# Calculated elastic constant C13, volume per atom, bulk modulus and maximum zone-centre phonon frequency without LO shift of crystals that contain nickel

This table lists the elastic constant C13, volume per atom, bulk modulus and maximum zone-centre phonon frequency without LO shift of 12 crystals that contain nickel, calculated with PET-OMat-S in UPET.

<table>
<tr><th>crystal</th><th>structure</th><th>C13 (GPa)</th><th>volume per atom (Å³)</th><th>bulk modulus (GPa)</th><th>max. phonon at Γ, no LO shift (cm⁻¹)</th></tr>
<tr><td>Fe5NiTe6</td><td>P-3m1</td><td>12.82</td><td>18.266</td><td>34.8</td><td>213.07</td></tr>
<tr><td>Na2CoNiAs2</td><td>P-4m2</td><td>33.37</td><td>18.109</td><td>42.6</td><td>239.13</td></tr>
<tr><td>NiPdBiSb</td><td>P3m1</td><td>77.95</td><td>20.366</td><td>90.4</td><td>203.85</td></tr>
<tr><td>Mn2Co3Ni2</td><td>I4mm</td><td>58.18</td><td>10.758</td><td>96.3</td><td>268.80</td></tr>
<tr><td>Be12Ni</td><td>I4/mmm</td><td>35.45</td><td>8.172</td><td>118.9</td><td>885.33</td></tr>
<tr><td>Ni3Ag4Rh</td><td>R3m</td><td>84.24</td><td>14.666</td><td>135.1</td><td>255.99</td></tr>
<tr><td>Co2Ni3Si10</td><td>I4/mmm</td><td>124.23</td><td>13.030</td><td>147.8</td><td>390.61</td></tr>
<tr><td>Co5NiCu2</td><td>P4/mmm</td><td>139.13</td><td>11.111</td><td>173.6</td><td>263.73</td></tr>
<tr><td>Nb2Ni3Ag</td><td>R-3m</td><td>129.15</td><td>14.245</td><td>178.2</td><td>359.56</td></tr>
<tr><td>FeCoNi5Pt</td><td>P4/mmm</td><td>142.79</td><td>11.583</td><td>181.3</td><td>262.74</td></tr>
<tr><td>Co2NiSiGe</td><td>P-6m2</td><td>109.80</td><td>12.392</td><td>181.9</td><td>457.48</td></tr>
<tr><td>Co3NiRu</td><td>R3m</td><td>95.43</td><td>11.623</td><td>198.0</td><td>263.87</td></tr>
</table>

- NiPdBiSb comes out on top for volume per atom with 20.366 Å³, while Be12Ni sits at the bottom with 8.172 Å³.
- Crystals with a higher maximum zone-centre phonon frequency without LO shift tend to have a smaller volume per atom.
- Co2Ni3Si10 and Co5NiCu2 go against the trend. With 390.61 cm⁻¹ against 263.73 cm⁻¹, Co2Ni3Si10 has the higher maximum zone-centre phonon frequency without LO shift, yet its volume per atom of 13.030 Å³ is larger than the 11.111 Å³ of Co5NiCu2.
- A further case is Nb2Ni3Ag compared with FeCoNi5Pt. With 359.56 cm⁻¹ against 262.74 cm⁻¹, the maximum zone-centre phonon frequency without LO shift of Nb2Ni3Ag is higher, yet its volume per atom is larger: 14.245 Å³ for Nb2Ni3Ag and 11.583 Å³ for FeCoNi5Pt.